Using MACE 0.3.16 at the MACE-MPA-0 level, we calculated the maximum zone-centre phonon frequency without LO shift and volume per atom of 9 crystals of space group P6_3/mmc. The results are tabulated below.

```
crystal,"max. phonon at Γ, no LO shift (cm⁻¹)",volume per atom (Å³)
RbGaTe2,129,32.814
TiGe,282,21.677
NaNbSe2,275,20.842
ZrInNi2,212,16.302
Zr2VN,414,15.789
Zr2RuC,484,15.703
Hf2RuC,457,15.174
Ti2RuC,520,12.673
WMoN2,604,9.919
```

WMoN2 tops the table for maximum zone-centre phonon frequency without LO shift with 604 cm⁻¹, while RbGaTe2 comes last with 129 cm⁻¹. As a rule, though not in every case, the volume per atom is smaller where the maximum zone-centre phonon frequency without LO shift is higher. For TiGe and ZrInNi2 the pattern is reversed: TiGe has the higher maximum zone-centre phonon frequency without LO shift (282 cm⁻¹ vs 212 cm⁻¹) but the larger volume per atom (21.677 Å³ vs 16.302 Å³). For the 3 entries that contain carbon, the mean maximum zone-centre phonon frequency without LO shift comes to 487 cm⁻¹. For all other entries it is 319 cm⁻¹. Along Ti2RuC 520 cm⁻¹, Zr2RuC 484 cm⁻¹, Hf2RuC 457 cm⁻¹, one element moves down its group and the maximum zone-centre phonon frequency without LO shift falls at each step.